Calculated substitution energy and density of states near the Fermi level of silicon-doped crystals

This section records the substitution energy and density of states near the Fermi level calculated for 9 silicon-doped crystals. All values came from PBEsol calculations carried out in VASP 6.6.1.

<table>
<tr><th>crystal</th><th>crystal structure</th><th>defect</th><th>substitution energy (eV)</th><th>DOS within 0.4 eV of the Fermi level (states/eV per atom)</th></tr>
<tr><td>Nb5C2N3</td><td>P-6m2</td><td>Si-doped, cell of 40 atoms</td><td>3.07</td><td>0.459</td></tr>
<tr><td>Li2Ga2InAs</td><td>P3m1</td><td>Si-doped, cell of 36 atoms</td><td>0.40</td><td>0.272</td></tr>
<tr><td>Al3NiPt</td><td>Cm</td><td>Si-doped, −0.5% biaxial strain in the (11-20) plane, cell of 30 atoms</td><td>0.35</td><td>0.231</td></tr>
<tr><td>Al4CuPt</td><td>I422</td><td>Si-doped, cell of 24 atoms</td><td>0.31</td><td>0.347</td></tr>
<tr><td>ZnAl2</td><td>P-3m1</td><td>Si-doped, cell of 24 atoms</td><td>0.26</td><td>0.361</td></tr>
<tr><td>MgAl2</td><td>I4_1/amd</td><td>Si-doped, +1.5% biaxial strain in the (001) plane, cell of 24 atoms</td><td>0.03</td><td>0.400</td></tr>
<tr><td>LiGaPdCl6</td><td>P-31c</td><td>Si-doped, cell of 36 atoms</td><td>−0.11</td><td>0.479</td></tr>
<tr><td>Th2Ga</td><td>I4/mcm</td><td>Si-doped, cell of 24 atoms</td><td>−0.49</td><td>1.011</td></tr>
<tr><td>ScNi2Sb</td><td>Heusler</td><td>Si-doped, cell of 32 atoms</td><td>−0.53</td><td>0.495</td></tr>
</table>

The substitution energy and the density of states near the Fermi level generally moved in opposite directions: a higher substitution energy mostly went with a lower density of states near the Fermi level. Compared with Si-doped Al4CuPt, Si-doped Nb5C2N3 had a higher substitution energy, 3.07 eV against 0.31 eV, and yet a higher density of states near the Fermi level, 0.459 states/eV per atom against 0.347 states/eV per atom, contrary to the tendency. The highest substitution energy in the table was that of Si-doped Nb5C2N3 (3.07 eV), and the lowest was that of Si-doped ScNi2Sb (−0.53 eV).

The defects considered here were neutral. Their energies were calculated for atoms exchanged with the pure elements.